Table of minimum direct gap, ionisation energy and electron affinity, films with (11-20) faces

Below, 9 films with (11-20) faces with their minimum direct gap, ionisation energy and electron affinity, each value calculated at the LDA level in GPAW. All calculations use structures relaxed previously with PBEsol.

```json
[
  {"crystal": "CdGeAsP(11-20)", "crystal structure": "R3m", "film": "8.2 Å", "minimum direct gap (eV)": 0.575, "ionisation energy (eV)": 5.2, "electron affinity (eV)": 4.79},
  {"crystal": "Ga2AsN(11-20)", "crystal structure": "P3m1", "film": "7.1 Å", "minimum direct gap (eV)": 0.625, "ionisation energy (eV)": 5.1, "electron affinity (eV)": 4.51},
  {"crystal": "Al2SbP(11-20)", "crystal structure": "R3m", "film": "10.3 Å", "minimum direct gap (eV)": 0.810, "ionisation energy (eV)": 5.2, "electron affinity (eV)": 4.79},
  {"crystal": "Al2TeC(11-20)", "crystal structure": "R3m", "film": "7.3 Å", "minimum direct gap (eV)": 0.867, "ionisation energy (eV)": 4.9, "electron affinity (eV)": 4.12},
  {"crystal": "B2PN(11-20)", "crystal structure": "R3m", "film": "5.8 Å", "minimum direct gap (eV)": 1.077, "ionisation energy (eV)": 5.5, "electron affinity (eV)": 4.49},
  {"crystal": "RbKZn2P2(11-20)", "crystal structure": "–", "film": "8 Å, Rb at the surface", "minimum direct gap (eV)": 1.083, "ionisation energy (eV)": 3.5, "electron affinity (eV)": 2.42},
  {"crystal": "Al2GaAs3(11-20)", "crystal structure": "P3m1", "film": "4.0 Å", "minimum direct gap (eV)": 1.931, "ionisation energy (eV)": 5.5, "electron affinity (eV)": 3.79},
  {"crystal": "ZnS(11-20)", "crystal structure": "wurtzite", "film": "11.3 Å", "minimum direct gap (eV)": 2.425, "ionisation energy (eV)": 6.3, "electron affinity (eV)": 3.90},
  {"crystal": "ZnCdSe2(11-20)", "crystal structure": "P3m1", "film": "4.1 Å", "minimum direct gap (eV)": 2.505, "ionisation energy (eV)": 6.2, "electron affinity (eV)": 3.65}
]
```

Electron affinity and minimum direct gap run against each other here: a larger electron affinity mostly comes with a smaller minimum direct gap. ZnS(11-20) goes against this: its electron affinity is larger than that of RbKZn2P2(11-20) (3.90 eV against 2.42 eV), yet its minimum direct gap is larger (2.425 eV against 1.083 eV). The largest minimum direct gap in the table belongs to ZnCdSe2(11-20) (2.505 eV), the smallest to CdGeAsP(11-20) (0.575 eV). Mean minimum direct gap: 2.004 eV for the 3 crystals that contain zinc, 0.981 eV for the remaining ones.